We look at 9 crystals of two elements. Their minimum direct gaps were calculated with PBE0. The code was PySCF 2.15.1. These calculations start from structures relaxed with r2SCAN. The mean atomic mass does not depend on the method. It follows from the formula.

```
crystal             minimum direct gap (eV)  mean atomic mass (u)
AlN (wurtzite)                          6.5                  20.5
InI (P6_3/mmc)                          3.4                 120.9
ZnSe (zinc blende)                      2.8                  72.2
InI (Cmcm)                              2.5                 120.9
InI (rock salt)                         2.4                 120.9
GaAs (zinc blende)                      1.8                  72.3
K3Bi (Fm-3m)                            1.4                  81.6
InAs (wurtzite)                         0.8                  94.9
InSb (zinc blende)                      0.7                 118.3
```

AlN has the largest minimum direct gap, at 6.5 eV. InSb has the smallest, at 0.7 eV. Minimum direct gap does not tell us much about mean atomic mass here. There is no clear pattern.